Maximum atomic spin moment, density of states near the Fermi level and work function of films that contain iron

Here we look at 8 films that contain iron. For each of them the table gives the maximum atomic spin moment, density of states near the Fermi level and work function, calculated with BLYP in SIESTA. The crystal structures were relaxed beforehand with PBE, a different method from the one used for these values.

| crystal | crystal structure | film | max. spin moment of an atom (μB) | DOS within 0.2 eV of the Fermi level (states/eV per atom) | work function (eV) |
|---|---|---|---|---|---|
| FeCo2Ni2Ru(001) | – | 12 Å, Ru at the surface | 2.75 | 1.28 | 4.697 |
| FeCo2Ni2Pd(001) | – | 12 Å, Pd at the surface | 2.76 | 1.05 | 4.669 |
| FeNi3(111) | Cu3Au type | 8.2 Å | 2.91 | 0.83 | 4.521 |
| FeCoNi(001) | – | 12 Å, Fe at the surface | 2.89 | 0.91 | 4.408 |
| FeCo2Ni2Mo(001) | – | 12 Å, Mo at the surface | 2.77 | 1.19 | 4.305 |
| FeB(001) | Pnma | 6.0 Å | 2.11 | 0.63 | 4.159 |
| Fe2CoPd(110) | P4/mmm | 7.8 Å | 3.06 | 0.89 | 4.043 |
| Fe4Co(110) | I4/m | 13.5 Å | 3.06 | 0.69 | 3.337 |

- The work function ranges from 3.337 eV for Fe4Co(110) to 4.697 eV for FeCo2Ni2Ru(001).
- If we compare the density of states near the Fermi level with the work function, we see a general tendency for a higher density of states near the Fermi level to come with a larger work function.
- FeCo2Ni2Mo(001) and FeNi3(111) are one example that goes against this tendency. FeCo2Ni2Mo(001) has the higher density of states near the Fermi level (1.19 states/eV per atom against 0.83 states/eV per atom), but its work function is smaller: 4.305 eV against 4.521 eV.
- The mean work function is 4.520 eV for the 5 crystals that contain nickel, and 3.846 eV for those that do not.